Crystals of three elements compared by volume per atom and density

Calculated values of volume per atom and density for 18 crystals of three elements are collected in the table. The calculations used Stillinger-Weber in LAMMPS. Only the formula is needed for the mean atomic mass, so this column is not a calculated result.

```
crystal	structure	mean atomic mass (u)	volume per atom (Å³)	density (g/cm³)
Hg6Te5Se	Cm	160.04	32.715	8.12
Hg5Te4Se	Cm	159.23	32.521	8.13
Hg4Te3S	I-42m	152.15	31.326	8.07
ZnHg2Te3	I2_12_12_1	141.56	29.953	7.85
Zn2Hg3Te5	Imm2	137.05	31.444	7.24
Hg3TeS2	P3m1	132.25	27.587	7.96
Cd4HgTe5	Cm	128.82	33.925	6.31
Hg5TeS4	I-4m2	125.88	26.601	7.86
ZnCdTe2	P-4m2	108.25	31.054	5.79
Zn3Cd2Te5	R3m	105.90	30.482	5.77
Cd4HgSe5	Cm	104.51	27.771	6.25
Cd3Te2S	Cm	104.08	30.703	5.63
Zn5Te4Se	Cm	91.63	27.186	5.60
Cd2SeS	I2_12_12_1	83.96	26.227	5.32
Cd4HgS5	Cm	81.05	24.894	5.41
Zn2TeS	P3m1	72.60	24.280	4.97
Zn4Se3S	Cm	66.31	22.083	4.99
Zn3Se2S	P3m1	64.36	21.854	4.89
```

With 33.925 Å³, Cd4HgTe5 has the largest volume per atom in the table, while Zn3Se2S has the smallest, 21.854 Å³. As a rule, a larger volume per atom goes with a higher mean atomic mass in this table.

Compare Cd4HgTe5 with Hg4Te3S: Cd4HgTe5 has the larger volume per atom, 33.925 Å³ against 31.326 Å³, and still its mean atomic mass (128.82 u) is lower than that of Hg4Te3S (152.15 u). The 13 crystals that contain tellurium have a mean volume per atom of 29.983 Å³, the others one of 24.566 Å³.